# Table of volume per atom and refractive index for crystals that contain lanthanum

The table below lists the volume per atom and refractive index of 8 crystals that contain lanthanum, calculated with LDA in VASP 6.6.1.

```
crystal,volume per atom (Å³),long-wavelength refractive index
LaAl2BiO6 (R32),10.512,2.4
LaScO3 (P3m1),13.162,2.3
La2ScAlO6 (R-3),11.616,2.2
La2O3 (P-3m1),15.552,2.2
LaYO3 (P-3m1),14.220,2.2
LaYO3 (P3m1),14.255,2.2
RbLaO2 (R-3m),18.663,2.0
LaAsO4 (I4_1/amd),14.500,1.9
```

With 2.4, the refractive index of LaAl2BiO6 is the highest in this table. The refractive index of LaAsO4, 1.9, is the lowest. If you compare the refractive index and the volume per atom column, you will see that a higher refractive index mostly goes with a smaller volume per atom. Not every pair fits. Take LaScO3 (refractive index 2.3, volume per atom 13.162 Å³) and La2ScAlO6 (refractive index 2.2, volume per atom 11.616 Å³): LaScO3 has the higher refractive index, yet its volume per atom is larger.